Listed here are 16 crystals of space group I-4m2 that contain phosphorus with their volume per atom, minimum optical phonon frequency and estimated Vickers hardness, calculated at the MACE-MPA-0 level using MACE.

```
crystal     volume per atom (Å³)  min. optical phonon at Γ (cm⁻¹)  estimated Vickers hardness (GPa)
AlIn2AsP2                 25.319                            61.17                              4.60
AlB2PN2                    9.304                           221.79                             13.69
Al5As4P                   22.812                            76.55                              5.58
GaIn4As4P                 27.899                            46.53                              3.58
Ga5As4P                   23.058                            61.06                              5.52
AlGa2P3                   20.840                            91.12                              6.40
In5AsP4                   27.248                            50.18                              4.07
AlGa4As4P                 23.024                            61.36                              5.57
In3As2P                   28.625                            56.18                              3.49
In5As2P3                  27.799                            47.71                              3.84
Ga2InB2P5                 17.617                            57.43                              5.58
In5As4P                   29.055                            44.84                              3.33
Ga2InAs2P                 24.589                            60.71                              4.61
AlIn2Sb2P                 30.574                            56.69                              3.39
Al5SbAs2P2                23.270                            66.80                              5.51
Al4GaAs3P2                22.318                            74.77                              5.77
```

Where one crystal has a larger volume per atom than another, its estimated Vickers hardness is in most cases lower. The tendency does not hold for Al4GaAs3P2 and Ga2InB2P5. The volume per atom is 22.318 Å³ for Al4GaAs3P2 and 17.617 Å³ for Ga2InB2P5, so it is larger for Al4GaAs3P2, whereas the estimated Vickers hardness of Al4GaAs3P2 (5.77 GPa) is higher than that of Ga2InB2P5 (5.58 GPa). Among these crystals, the volume per atom reaches its maximum of 30.574 Å³ for AlIn2Sb2P and its minimum of 9.304 Å³ for AlB2PN2.